The density of states near the Fermi level, density and mean nearest-neighbour distance of crystals of space group I4/m from calculation

This table holds calculated density of states near the Fermi level, density and mean nearest-neighbour distance for 6 crystals of space group I4/m. The calculations used LDA and were run in SIESTA 5.4.2. Mean atomic masses are taken from the formulas and are not calculated results.

```
crystal    DOS within 0.2 eV of the Fermi level (states/eV per atom)  mean atomic mass (u)  density (g/cm³)  mean nearest-neighbour distance (Å)
Ti5CN4                                                         0.364                 30.74            5.506                               2.0877
Zr5CN4                                                         0.286                 52.42            7.353                               2.2711
Ni4Mo                                                          0.973                 66.14           10.133                               2.4704
Ba2CdTeS6                                                      0.206                 70.70            4.630                               2.6623
Hf5CN4                                                         0.252                 96.05           14.093                               2.2345
Pt4Mo                                                          0.873                175.25           19.804                               2.7178
```

Of the crystals in the table, Pt4Mo has the largest mean nearest-neighbour distance, at 2.7178 Å, and Ti5CN4 has the smallest mean nearest-neighbour distance, at 2.0877 Å. Where the mean atomic mass is higher, the mean nearest-neighbour distance is mostly larger too.

The tendency does not hold for Hf5CN4 and Ni4Mo. With 96.05 u against 66.14 u, Hf5CN4 has the higher mean atomic mass, but its mean nearest-neighbour distance, 2.2345 Å, is smaller than that of Ni4Mo, 2.4704 Å. Along Ti5CN4 2.0877 Å, Zr5CN4 2.2711 Å, Hf5CN4 2.2345 Å, where one element moves down its group, the mean nearest-neighbour distance follows no steady trend.